### The longitudinal speed of sound, lattice parameter c and elastic constant C13 of crystals of space group P4/mmm that contain ruthenium

The table below lists the longitudinal speed of sound, lattice parameter c and elastic constant C13 of 6 crystals of space group P4/mmm that contain ruthenium. All values were calculated with PBE in GPAW.

| crystal | longitudinal speed of sound (km/s) | c (Å) | C13 (GPa) |
|---|---|---|---|
| Ga2CoRu | 5.7 | 5.88 | 147 |
| TaCo2Ru | 5.8 | 3.72 | 184 |
| CoRu2W | 6.1 | 3.75 | 238 |
| NbCoRu2 | 6.3 | 3.81 | 210 |
| CoRuSi2 | 6.6 | 5.58 | 153 |
| Al2CoRu | 6.9 | 5.86 | 134 |

The two ends of the elastic constant C13 column are CoRu2W, whose value of 238 GPa is the highest, and Al2CoRu, whose value of 134 GPa is the lowest. In this table, a higher elastic constant C13 mostly goes along with a smaller lattice parameter c. This does not hold for Ga2CoRu and Al2CoRu. Although Ga2CoRu has the higher elastic constant C13 of the two (147 GPa against 134 GPa), its lattice parameter c is larger, at 5.88 Å against 5.86 Å.